Sheets that contain tungsten: effective hole mass and effective electron mass

The following data cover 7 sheets that contain tungsten. Their effective hole mass and effective electron mass were calculated with GLLB-SC, using GPAW. The geometries were taken from an earlier relaxation with r2SCAN+D3(BJ).

| crystal | form | hole mass (mₑ) | electron mass (mₑ) |
|---|---|---|---|
| W2Se3S | single layer | 0.420 | 0.3 |
| WTeSe | 2 layers | 0.518 | 0.4 |
| W2MoSeS5 | single layer | 0.456 | 0.4 |
| WMoSeS3 | 2 layers | 1.177 | 0.4 |
| WMoSe2S2 | single layer | 0.489 | 0.4 |
| WMoTe2S2 | single layer | 0.526 | 0.5 |
| WMoSe3S | 2 layers | 1.370 | 0.5 |

Of the crystals listed, WMoSe3S has the largest effective hole mass (1.370 mₑ) and W2Se3S the smallest effective hole mass (0.420 mₑ). There is a general tendency for a larger effective electron mass to be accompanied by a larger effective hole mass. The tendency does not hold for WMoTe2S2 and WMoSeS3. Here the crystal with the larger effective electron mass, WMoTe2S2 (0.5 mₑ against 0.4 mₑ), has the smaller effective hole mass (0.526 mₑ against 1.177 mₑ).